Crystals that contain germanium compared by mean nearest-neighbour distance, formation energy and density

This table gives the mean nearest-neighbour distance, formation energy and density of 16 crystals that contain germanium. The figures were calculated, using PET-OMAD-S within UPET. Bear in mind that the mean atomic mass is a property of the formula alone and not an output of the calculations.

```
crystal            mean atomic mass (u)  mean nearest-neighbour distance (Å)  formation energy (eV/atom)  density (g/cm³)
TaWGe (P4/nmm)                      146                               2.6226                       -0.10           15.014
YAuGe (P6_3mc)                      120                               2.7266                       -0.91            9.801
Ba3Ge7Pb2 (C2/m)                    111                               2.9114                       -0.29            6.984
TaVGe (P4/nmm)                      102                               2.5640                       -0.43           11.319
TaSiGe (Pmc2_1)                      94                               2.5681                       -0.37            9.859
W2MoSi4Ge2 (C2/m)                    80                               2.5975                       -0.35            9.610
W2MoSi4Ge2 (Cm)                      80                               2.5979                       -0.35            9.607
Ti3WSi2Ge2 (Pmm2)                    66                               2.6281                       -0.42            7.338
GeSn2C3 (C2/m)                       58                               1.8305                        0.88            6.249
Si4Ge3Sn (Pm)                        56                               2.4022                        0.06            4.125
SiGe2Sn3C6 (Cm)                      50                               1.9804                        0.56            6.108
Ti2SiGe (Immm)                       49                               2.6028                       -0.57            5.507
ZrSiGe4N8 (R3m)                      37                               1.9315                       -0.46            5.982
HfSi4GeN8 (Pm)                       34                               1.7636                       -1.03            4.785
Si3Ge3N8 (P31c)                      30                               1.7644                       -0.73            4.313
Si2GeC3 (Imm2)                       27                               1.8286                        0.46            4.100
```

For the mean nearest-neighbour distance, the extremes are Ba3Ge7Pb2 (2.9114 Å) and HfSi4GeN8 (1.7636 Å), the former being the largest and the latter the smallest. As a general trend, a crystal with a larger mean nearest-neighbour distance tends to have a higher mean atomic mass too. Compare Ti3WSi2Ge2 with TaVGe. The mean nearest-neighbour distance is 2.6281 Å for Ti3WSi2Ge2 and 2.5640 Å for TaVGe, so Ti3WSi2Ge2 has the larger mean nearest-neighbour distance, but its mean atomic mass is lower: 66 u against 102 u. A further exception is Ti2SiGe, which has a larger mean nearest-neighbour distance than TaSiGe (2.6028 Å compared with 2.5681 Å) but a lower mean atomic mass (49 u compared with 94 u). The mean nearest-neighbour distance hardly separates TaWGe (2.6226 Å) from Ti3WSi2Ge2 (2.6281 Å). The mean atomic mass, by contrast, does: 146 u against 66 u.